Table of elastic constant C11 and elastic constant C44 for elemental crystals

The following data cover 9 elemental crystals. For each, the table gives the elastic constant C11 and elastic constant C44, calculated with PBE+D3(BJ) in CP2K 2026.2.

```json
[
  {"crystal": "C", "structure": "diamond", "C11 (GPa)": 1071.76, "C44 (GPa)": 579.84},
  {"crystal": "Ag", "structure": "bcc", "C11 (GPa)": 103.85, "C44 (GPa)": 71.29},
  {"crystal": "Te", "structure": "P3_221", "C11 (GPa)": 56.74, "C44 (GPa)": 48.65},
  {"crystal": "Sn", "structure": "fcc", "C11 (GPa)": 52.40, "C44 (GPa)": 18.43},
  {"crystal": "Se", "structure": "P3_121", "C11 (GPa)": 38.88, "C44 (GPa)": 40.02},
  {"crystal": "Se", "structure": "P3_221", "C11 (GPa)": 38.87, "C44 (GPa)": 40.02},
  {"crystal": "Mg", "structure": "bcc", "C11 (GPa)": 29.05, "C44 (GPa)": 29.84},
  {"crystal": "Ca", "structure": "bcc", "C11 (GPa)": 17.18, "C44 (GPa)": 13.00},
  {"crystal": "Ba", "structure": "bcc", "C11 (GPa)": 8.12, "C44 (GPa)": 10.27}
]
```

The highest elastic constant C11 in the table belongs to C (1071.76 GPa). The lowest elastic constant C11 belongs to Ba (8.12 GPa). The elastic constant C11 and the elastic constant C44 tend to go together here. Where the elastic constant C11 is higher, the elastic constant C44 is mostly higher as well. Sn and Se (P3_221) show an exception. The elastic constant C11 is higher for Sn (52.40 GPa, against 38.87 GPa for Se (P3_221)), yet the elastic constant C44 of Sn is lower: 18.43 GPa against 40.02 GPa.